The following table contains calculated values of the elastic constant C13, elastic constant C11 and minimum optical phonon frequency for 8 crystals that contain arsenic. The calculations were performed in UPET with PET-OMAD-S. The mean atomic mass is not a calculated result. It follows directly from the chemical formula.

| crystal | structure | C13 (GPa) | C11 (GPa) | mean atomic mass (u) | min. optical phonon at Γ (cm⁻¹) |
|---|---|---|---|---|---|
| BaHg2As2 | I4/mmm | 44 | 59.3 | 138 | 46.6 |
| In4SbAs3 | I-42m | 40 | 71.5 | 101 | 47.2 |
| Ga3In2As4P | R3m | 32 | 108.2 | 77 | 34.1 |
| Zn3InAs2P | P-6m2 | 47 | 107.6 | 70 | -58.6 |
| NiAs | NiAs type | 111 | 190.1 | 67 | 130.8 |
| Al3In2As3P2 | R3m | 37 | 115.5 | 60 | 38.7 |
| Ga3InAsN3 | P3m1 | 72 | 172.7 | 55 | 60.6 |
| V6AsN2 | P312 | 181 | 213.3 | 45 | -70.1 |

At 213.3 GPa, the elastic constant C11 of V6AsN2 is the highest in this set. That of BaHg2As2, at 59.3 GPa, is the lowest. A tendency is apparent: where the mean atomic mass is higher, the elastic constant C11 is usually lower. One exception is Ga3In2As4P, compared with Zn3InAs2P. Although the mean atomic mass of Ga3In2As4P is higher (77 u against 70 u), its elastic constant C11 (108.2 GPa) is higher than that of Zn3InAs2P (107.6 GPa).

The table reports phonon frequencies, with imaginary frequencies given as negative values. A negative entry therefore signals that the structure is not stable in its present form.